The table below lists the change in volume per atom, maximum atomic spin moment, density of states near the Fermi level and distance to the site's neighbours of 10 point defects in crystals that contain nickel, calculated with PBEsol in VASP.

| crystal | crystal structure | defect | change in volume (%) | max. spin moment of an atom (μB) | DOS within 0.4 eV of the Fermi level (states/eV per atom) | mean distance to neighbours (Å) |
|---|---|---|---|---|---|---|
| ZrNi5 | F-43m | 20% Ag | 6.306 | 0.0 | 0.694 | 2.826 |
| Ni | hcp | 6.25% Pt | 3.296 | 0.7 | 1.650 | 2.514 |
| ScNi5 | P6/mmm | 10% Mn | 1.690 | 2.9 | 1.118 | 2.382 |
| Co2Ni3Pd | P3m1 | 16.7% Zn, −3% biaxial strain in the (0001) plane | 0.922 | 1.7 | 1.125 | 2.542 |
| CoNiCu | P3m1 | 11.1% Mn | 0.315 | 3.1 | 1.064 | 2.491 |
| FeNi3 | Cu3Au type | 12.5% Zn | 0.183 | 2.8 | 0.840 | 2.494 |
| LaNi5 | P6/mmm | 16.7% K | 0.166 | 0.4 | 1.129 | 3.065 |
| LaFeNi4 | P-6m2 | 12.5% Co | -0.073 | 2.5 | 1.163 | 2.424 |
| NiCu | WC type | 12.5% Co | -0.247 | 1.7 | 1.113 | 2.467 |
| MgGaNi2 | Heusler | Mn-doped, cell of 32 atoms | -0.807 | 3.2 | 0.581 | 2.455 |

Crystals with a larger maximum atomic spin moment tend to have a smaller distance to the site's neighbours, although the relation is not strict. The tendency does not hold for CoNiCu with 11.1% Mn and LaFeNi4 with 12.5% Co. The maximum atomic spin moment is 3.1 μB for CoNiCu with 11.1% Mn and 2.5 μB for LaFeNi4 with 12.5% Co, but the distance to the site's neighbours of CoNiCu with 11.1% Mn, 2.491 Å, is larger than the 2.424 Å of LaFeNi4 with 12.5% Co.